Calculations with MACE-MPA-0+D3(BJ) in MACE yield the bulk modulus and volume per atom of 18 crystals that contain oxygen, which the table collects.

| crystal | structure | bulk modulus (GPa) | volume per atom (Å³) |
|---|---|---|---|
| SnSiO4 | C2 | 27 | 17.9 |
| La2TiBiO6 | R3 | 88 | 16.0 |
| SrCd2O3 | Immm | 96 | 15.0 |
| TaSbO5 | Pmmm | 184 | 14.1 |
| Zn5Hg3O8 | Pm | 110 | 14.1 |
| LuYO3 | C2/m | 159 | 13.0 |
| ScTaNbAlO8 | Cm | 167 | 13.0 |
| SiO2 | P3_221 | 38 | 12.6 |
| Li2CdGeO4 | C222_1 | 79 | 12.5 |
| LuV2BiO8 | I-4 | 146 | 12.2 |
| Zr3HfO8 | Pm | 162 | 12.1 |
| NaLaTi2O6 | P4/mmm | 196 | 11.7 |
| Al2GaInCu4O8 | P2/m | 153 | 11.3 |
| La2ZnSiO6 | P4/mmm | 185 | 11.3 |
| ScGaO3 | R3c | 179 | 10.7 |
| SiGeSn2O8 | I-4 | 210 | 10.2 |
| AlGa2InO6 | R3 | 197 | 10.2 |
| SnSiO4 | I4_1md | 219 | 10.1 |

No crystal here exceeds SnSiO4 (I4_1md) in bulk modulus, and none falls below SnSiO4 (C2). As a tendency, the volume per atom is smaller in those crystals whose bulk modulus is higher. Compare TaSbO5 and LuV2BiO8: the first has the higher bulk modulus, 184 GPa against 146 GPa, but its volume per atom is larger, 14.1 Å³ against 12.2 Å³.